### Calculated values of Young's modulus, lattice parameter a and elastic constant C11 for crystals of space group P-6m2 that contain sulfur

The table below lists the Young's modulus, lattice parameter a and elastic constant C11 of 8 crystals of space group P-6m2 that contain sulfur, which I calculated with r2SCAN+rVV10 in the unnamed plane-wave code.

| crystal | Young's modulus (GPa) | a (Å) | C11 (GPa) |
|---|---|---|---|
| ZrWTe2S2 | 25 | 3.328 | 81.9 |
| WMoS4 | 101 | 3.171 | 244.2 |
| Ni2SeS | 41 | 3.514 | 181.1 |
| ZrMoS4 | 62 | 3.366 | 168.6 |
| CrMoS4 | 94 | 3.110 | 225.0 |
| WMoTe2S2 | 83 | 3.334 | 176.3 |
| WMoSe2S2 | 94 | 3.232 | 219.4 |
| WMo3S8 | 99 | 3.172 | 238.2 |

The lowest Young's modulus in this set is that of ZrWTe2S2 (25 GPa), and the highest is that of WMoS4 (101 GPa). There is a general tendency for the Young's modulus to be higher when the elastic constant C11 is higher. This does not hold for Ni2SeS and ZrMoS4. Although the elastic constant C11 of Ni2SeS is higher (181.1 GPa compared with 168.6 GPa), its Young's modulus of 41 GPa is lower than the 62 GPa of ZrMoS4.